I calculated the elastic constant C11, Young's modulus and bulk modulus for 12 crystals of space group P4/mmm that contain oxygen with SevenNet-l3i5, using SevenNet 0.13.0, and put the results in the table below.

```
crystal    C11 (GPa)  Young's modulus (GPa)  bulk modulus (GPa)
Sr2NbPO6       281.6                 192.83              151.08
TlBiSeO         93.0                  54.60               70.53
Sr2NbAsO6      261.8                 164.25              124.17
Sr2NbSbO6      253.2                 146.76              116.93
BaCaSn2O6      269.6                 204.50              143.25
RbLaHf2O6      301.4                 228.13              164.50
Sr2RuPbO6      248.0                 145.20              122.45
CdCuO2         264.7                 121.83              131.56
Ba2RuPbO6      223.8                 161.70              106.97
SrCaRu2O6      227.0                 137.71              152.82
Mg2HfTiO6      272.2                 196.03              175.63
SrCaFe2O6      201.2                 157.72              122.27
```

Crystals with a higher bulk modulus mostly have a higher elastic constant C11 as well, though not in every case. A case that breaks the pattern is SrCaRu2O6. Its bulk modulus is higher than that of Sr2NbAsO6 (152.82 GPa vs. 124.17 GPa), and still its elastic constant C11 is lower, 227.0 GPa against 261.8 GPa for Sr2NbAsO6. At the top end for bulk modulus is Mg2HfTiO6 with 175.63 GPa. At the bottom is TlBiSeO with 70.53 GPa. Going down the group in Sr2NbPO6 151.08 GPa, Sr2NbAsO6 124.17 GPa, Sr2NbSbO6 116.93 GPa, the bulk modulus falls with each step.

One caveat: these calculations say nothing about whether every crystal here can be made, and some are purely hypothetical.